### Calculated density, volume per atom and band gap for crystals of space group I-4m2

The table below covers 10 crystals of space group I-4m2. Its columns give the density, volume per atom and band gap. None of these values was measured. They come from r2SCAN calculations in the unnamed plane-wave code. No calculation is behind the mean atomic mass. You can read it off the formula.

```json
[
  {"crystal": "AlB2N3", "mean atomic mass (u)": 15.1, "density (g/cm³)": 3.4, "volume per atom (Å³)": 7.3, "band gap (eV)": 3.8},
  {"crystal": "B3As2N", "mean atomic mass (u)": 32.7, "density (g/cm³)": 5.0, "volume per atom (Å³)": 10.9, "band gap (eV)": 0.4},
  {"crystal": "Zn3SO2", "mean atomic mass (u)": 43.4, "density (g/cm³)": 5.1, "volume per atom (Å³)": 14.0, "band gap (eV)": 1.0},
  {"crystal": "Nb3Au2H", "mean atomic mass (u)": 112.3, "density (g/cm³)": 12.0, "volume per atom (Å³)": 15.5, "band gap (eV)": 0.0},
  {"crystal": "GaB2As3", "mean atomic mass (u)": 52.7, "density (g/cm³)": 5.3, "volume per atom (Å³)": 16.4, "band gap (eV)": 0.8},
  {"crystal": "GaP", "mean atomic mass (u)": 50.3, "density (g/cm³)": 4.1, "volume per atom (Å³)": 20.2, "band gap (eV)": 1.6},
  {"crystal": "Al3SbP2", "mean atomic mass (u)": 44.1, "density (g/cm³)": 3.2, "volume per atom (Å³)": 23.2, "band gap (eV)": 1.3},
  {"crystal": "InP", "mean atomic mass (u)": 72.9, "density (g/cm³)": 4.8, "volume per atom (Å³)": 25.2, "band gap (eV)": 0.3},
  {"crystal": "InAs", "mean atomic mass (u)": 94.9, "density (g/cm³)": 5.5, "volume per atom (Å³)": 28.5, "band gap (eV)": 0.0},
  {"crystal": "GeSb2Te4", "mean atomic mass (u)": 118.1, "density (g/cm³)": 6.2, "volume per atom (Å³)": 31.8, "band gap (eV)": 0.0}
]
```

Crystals with a higher density tend to have a smaller band gap. Compare Zn3SO2 with InP. The density is 5.1 g/cm³ for Zn3SO2 and 4.8 g/cm³ for InP. By the tendency, you would expect the opposite of what we find: the band gap of Zn3SO2 is larger, 1.0 eV against 0.3 eV. The mean band gap is 1.7 eV for the 3 crystals that contain boron. It is 0.6 eV for all the others.